Calculations with PBE in the unnamed code give the formation energy, lattice parameter a, Poisson's ratio and Debye temperature of 9 crystals of space group C222, collected in the table.

```
crystal     formation energy (eV/atom)   a (Å)  Poisson's ratio  elastic Debye temperature (K)
AlGa4InAs6                       -0.35  5.8136             0.24                         312.37
WMo2Sn6                           0.30  5.2534             0.26                         321.90
W2MoSn6                           0.41  5.2497             0.27                         306.43
In6AsP5                          -0.24  5.9966             0.28                         279.75
Cd6TeSeS4                        -0.60  6.0923             0.35                         197.39
TiSn3O8                          -1.91  5.6101             0.35                         420.32
Ti3SnO8                          -2.66  5.4268             0.37                         482.39
Zr3TiO8                          -3.30  5.6098             0.39                         429.54
Zr3HfO8                          -3.43  5.6967             0.39                         378.77
```

Crystals with a higher Poisson's ratio tend to have a lower formation energy. The trend does not hold for W2MoSn6 and AlGa4InAs6. Although the Poisson's ratio of W2MoSn6 is higher (0.27 versus 0.24), its formation energy, 0.41 eV/atom, is higher than that of AlGa4InAs6, -0.35 eV/atom. Averaged over the 4 crystals that contain oxygen, the formation energy is -2.83 eV/atom. The remaining crystals average -0.10 eV/atom.